Crystals that contain zirconium: maximum zone-centre phonon frequency without LO shift and volume per atom

The table lists the maximum zone-centre phonon frequency without LO shift and volume per atom of 11 crystals that contain zirconium. All values were calculated with PBE in the unnamed code.

```
crystal	structure	max. phonon at Γ, no LO shift (cm⁻¹)	volume per atom (Å³)
Zr5CuPb3	P6_3/mcm	222.71	22.1
ZrTi3Se8	Cmmm	289.25	24.0
Rb2ZrCl6	Fm-3m	312.99	31.8
Zr2CuPt	P4/mmm	212.06	18.2
ZrO2	fluorite	548.81	11.2
Ba4Zr5SnO15	Cmmm	750.93	15.0
ZrTi2Pb3O9	P4/mmm	704.20	13.3
ZrSiO4	F-43m	1029.18	23.7
ZrTaN2	P-6m2	639.01	11.3
ZrHfN2	Pmmn	630.50	12.0
CaZr2PbO6	P4/mmm	757.59	14.4
```

In this table, knowing the maximum zone-centre phonon frequency without LO shift of a crystal tells us little about its volume per atom.